Mean nearest-neighbour distance, work function, band gap and surface energy of films with (100) faces that contain tellurium: calculated values

The following table gives calculated values of the mean nearest-neighbour distance, work function, band gap and surface energy for 7 films with (100) faces that contain tellurium. All calculations were carried out with PBEsol in Quantum ESPRESSO.

| crystal | crystal structure | film | mean nearest-neighbour distance (Å) | work function (eV) | band gap (eV) | surface energy (J/m²) |
|---|---|---|---|---|---|---|
| ZrSiTe(100) | P4/nmm | 3.7 Å | 2.65 | 4.51 | 0.00 | 1.11 |
| RhTe2(100) | Pnnm | 8.1 Å | 2.55 | 4.64 | 0.00 | 1.03 |
| Cd2TeSe(100) | P4/nmm | 6.3 Å | 2.72 | 4.88 | 0.00 | 0.55 |
| Be2Cd3TeS4(100) | I-4m2 | 5.8 Å | 2.28 | 4.15 | 0.00 | 0.41 |
| RbMnTe2(100) | I-4m2 | 4.3 Å | 2.77 | 4.50 | 0.00 | 0.36 |
| TiWTe8(100) | P422 | 19.3 Å | 2.82 | 4.73 | 0.00 | 0.23 |
| HgTe(100) | I-4m2 | 14.7 Å | 2.98 | 4.57 | 0.00 | 0.19 |

The surface energy ranged from 0.19 J/m² for HgTe(100) to 1.11 J/m² for ZrSiTe(100). The mean nearest-neighbour distance and the surface energy largely ran against each other: a larger mean nearest-neighbour distance usually came with a lower surface energy. An exception was found in ZrSiTe(100) and Be2Cd3TeS4(100). Although the mean nearest-neighbour distance was larger for ZrSiTe(100) (2.65 Å) than for Be2Cd3TeS4(100) (2.28 Å), the surface energy of ZrSiTe(100) was higher: 1.11 J/m² against 0.41 J/m².